**Crystals that contain arsenic: maximum zone-centre phonon frequency without LO shift and mean nearest-neighbour distance**

This entry holds the maximum zone-centre phonon frequency without LO shift and mean nearest-neighbour distance of 11 crystals that contain arsenic, as calculated with GFN1-xTB in tblite 0.8.0.

```
crystal            max. phonon at Γ, no LO shift (cm⁻¹)  mean nearest-neighbour distance (Å)
B6AsN5 (P-62m)                                  1385.93                                 1.51
In3BAs2P2 (R3m)                                  622.07                                 2.38
In2AsP (C2)                                      335.64                                 2.59
Ga3AlAs4 (Pmm2)                                  328.12                                 2.46
Ga4SbAs2P3 (R3m)                                 330.89                                 2.46
Ga5SbAs4 (Cm)                                    226.17                                 2.51
AlB3As3N (P3m1)                                  832.94                                 1.95
Al2Ga4SbAs5 (Pm)                                 352.10                                 2.46
BAs (wurtzite)                                   709.42                                 2.04
B3AsP2 (Imm2)                                    762.14                                 1.99
In4SbAsP2 (I-42m)                                321.60                                 2.62
```

Of all entries, B6AsN5 shows the highest maximum zone-centre phonon frequency without LO shift (1385.93 cm⁻¹) and Ga5SbAs4 the lowest (226.17 cm⁻¹). Broadly, a higher maximum zone-centre phonon frequency without LO shift comes with a smaller mean nearest-neighbour distance in this table, although the pattern is not strict. For In2AsP and Ga3AlAs4 the order is different: In2AsP has the higher maximum zone-centre phonon frequency without LO shift (335.64 cm⁻¹ versus 328.12 cm⁻¹), while its mean nearest-neighbour distance (2.59 Å) is larger than that of Ga3AlAs4 (2.46 Å). The 5 crystals that contain boron have a mean maximum zone-centre phonon frequency without LO shift of 862.50 cm⁻¹, the others one of 315.75 cm⁻¹.